For this numerical experiment the minimum optical phonon frequency, elastic constant C11 and shear modulus of 12 crystals that contain aluminium were calculated with LDA, using CP2K, and the results are collected in the following table.

| crystal | structure | min. optical phonon at Γ (cm⁻¹) | C11 (GPa) | shear modulus (GPa) |
|---|---|---|---|---|
| ZnAlGaSe4 | I-4 | 82.0 | 69 | 28.63 |
| InAlSb2 | P-4m2 | 50.1 | 93 | 26.97 |
| AlIn2As3 | P3m1 | 39.6 | 112 | 32.03 |
| Al4SbAsP2 | P-42m | 87.0 | 114 | 42.38 |
| Al3GaSbAs3 | R3m | 45.4 | 128 | 39.71 |
| Al2InAsP2 | P3m1 | 56.0 | 137 | 40.30 |
| GaAlP2 | P-4m2 | 117.9 | 169 | 52.51 |
| ScAlBi2O6 | P-6m2 | 52.8 | 204 | 51.93 |
| Al2Co | antifluorite | 288.3 | 214 | 54.93 |
| AlInCdO4 | R3m | 68.6 | 227 | 36.29 |
| Al3CoCu | P3m1 | 186.9 | 259 | 92.81 |
| ScAlN2 | P4/mmm | 201.7 | 512 | 187.41 |

As a rule, though not without exceptions, the crystals with a higher shear modulus are also those with a higher minimum optical phonon frequency. Not all crystals follow the trend, as Al3GaSbAs3 and ZnAlGaSe4 show. The shear modulus is higher for Al3GaSbAs3 (39.71 GPa versus 28.63 GPa), but the minimum optical phonon frequency of Al3GaSbAs3, 45.4 cm⁻¹, is lower than that of ZnAlGaSe4, 82.0 cm⁻¹. Splitting the table into the 4 crystals that contain indium and the rest, we obtain mean minimum optical phonon frequency values of 53.6 cm⁻¹ and 132.8 cm⁻¹, respectively.